### Calculated effective hole mass, onset of strong absorption, effective electron mass and refractive index at 193 nm of crystals that contain indium

The effective hole mass, onset of strong absorption, effective electron mass and refractive index at 193 nm of 12 crystals that contain indium are given in the table below. None of these values is measured: each was calculated with r2SCAN in VASP.

```
crystal,structure,hole mass (mₑ),onset of absorption above 10 per μm (eV),electron mass (mₑ),refractive index at 193 nm
TaNbIn2O8,P2,2.003,4.4,1.245,2.1
MgZnGa2In2O8,Pm,1.848,4.0,0.247,2.1
Sc2In2P3F3,C2,1.329,1.8,0.284,1.4
Ga3InS6,P1,0.938,3.5,0.260,2.5
In6FeOs,Pmn2_1,0.923,0.9,0.784,0.9
In2S3,Cc,0.810,3.2,0.236,2.2
In12FeOs3,Amm2,0.747,1.0,0.856,1.0
TaInSn2O6,Fm-3m,0.472,3.4,0.276,1.6
AlGa4In3N8,Pm,0.406,3.1,0.138,2.4
AlGa4In3P8,Pm,0.247,2.8,0.150,1.4
InAgSe2,I-42d,0.152,2.0,0.059,2.1
AlGa4In3As8,Pm,0.094,2.2,0.039,1.2
```

Ga3InS6 comes out with the highest refractive index at 193 nm in the table, 2.5, whilst In6FeOs has the lowest refractive index at 193 nm, 0.9. On the whole, crystals with a higher refractive index at 193 nm also have a higher onset of strong absorption, although the pattern is not perfect. AlGa4In3N8 and TaNbIn2O8 are a case where the tendency fails, since AlGa4In3N8 has the higher refractive index at 193 nm (2.4 compared with 2.1) but an onset of strong absorption that is lower (3.1 eV compared with 4.4 eV). The series AlGa4In3N8 2.4, AlGa4In3P8 1.4, AlGa4In3As8 1.2 replaces one element by the next one down the same group, and the refractive index at 193 nm decreases every time.